Summary: bulk modulus, volume per atom and transverse speed of sound of crystals of space group C2/m that contain oxygen

The table lists the bulk modulus, volume per atom and transverse speed of sound of 9 crystals of space group C2/m that contain oxygen, which I calculated with MACE-MPA-0 in MACE 0.3.16.

```json
[
  {"crystal": "CdCu2SnO4", "bulk modulus (GPa)": 93.4, "volume per atom (Å³)": 14.75, "transverse speed of sound (km/s)": 2.25},
  {"crystal": "NaScSn2O6", "bulk modulus (GPa)": 58.1, "volume per atom (Å³)": 14.74, "transverse speed of sound (km/s)": 2.93},
  {"crystal": "ZrGeO4", "bulk modulus (GPa)": 127.8, "volume per atom (Å³)": 13.46, "transverse speed of sound (km/s)": 2.33},
  {"crystal": "MgHfO3", "bulk modulus (GPa)": 126.8, "volume per atom (Å³)": 12.83, "transverse speed of sound (km/s)": 2.83},
  {"crystal": "TaNb3O8", "bulk modulus (GPa)": 229.4, "volume per atom (Å³)": 12.18, "transverse speed of sound (km/s)": 3.28},
  {"crystal": "Mg4ZrHfO8", "bulk modulus (GPa)": 141.9, "volume per atom (Å³)": 12.11, "transverse speed of sound (km/s)": 3.83},
  {"crystal": "YAl2Cu3O6", "bulk modulus (GPa)": 139.7, "volume per atom (Å³)": 11.88, "transverse speed of sound (km/s)": 3.46},
  {"crystal": "La2AlGaO6", "bulk modulus (GPa)": 178.3, "volume per atom (Å³)": 11.65, "transverse speed of sound (km/s)": 3.01},
  {"crystal": "IrRu3O8", "bulk modulus (GPa)": 239.2, "volume per atom (Å³)": 11.00, "transverse speed of sound (km/s)": 3.16}
]
```

Most crystals with a higher bulk modulus have a smaller volume per atom. TaNb3O8 and YAl2Cu3O6 go against this. TaNb3O8 has the higher bulk modulus of the two (229.4 GPa against 139.7 GPa), but its volume per atom of 12.18 Å³ is larger than the 11.88 Å³ of YAl2Cu3O6. Of all entries, CdCu2SnO4 shows the largest volume per atom, at 14.75 Å³, while the smallest volume per atom belongs to IrRu3O8, at 11.00 Å³.